Here are the band gap on the k-point mesh and maximum atomic spin moment I calculated for 10 crystals of space group R-3m, using PBE+U as implemented in VASP. A gap below 0.1 eV counts as zero.

| crystal | gap on the k-point mesh (eV) | max. spin moment of an atom (μB) |
|---|---|---|
| Ba3V2O8 | 3.8 | 0.00 |
| Li4Ni3BiO8 | 0.0 | 1.68 |
| Cs2TiNi3F12 | 2.4 | 1.84 |
| Cs2RbNiF6 | 2.6 | 2.33 |
| Na5CrNi4O10 | 0.0 | 2.96 |
| Cs4CaFe3F12 | 3.6 | 3.78 |
| Cs2LiMn3F12 | 1.6 | 3.83 |
| Li2FeAg3F8 | 1.8 | 4.43 |
| Y3Mn2Sb3O14 | 1.2 | 4.64 |
| Eu2MgB2O6 | 2.3 | 6.74 |

No crystal in the table has a maximum atomic spin moment above that of Eu2MgB2O6, which is 6.74 μB, or below that of Ba3V2O8, which is 0.00 μB. As far as this table goes, the band gap on the k-point mesh shows no clear dependence on the maximum atomic spin moment. Although the maximum atomic spin moment of Cs4CaFe3F12 (3.78 μB) is close to that of Cs2LiMn3F12 (3.83 μB), the two crystals are quite far apart in band gap on the k-point mesh, with 3.6 eV against 1.6 eV. The mean maximum atomic spin moment is 2.20 μB for the 4 crystals that contain nickel and 3.90 μB for all the others. These calculations do not settle whether each of these crystals can be made, and some of them exist only on paper.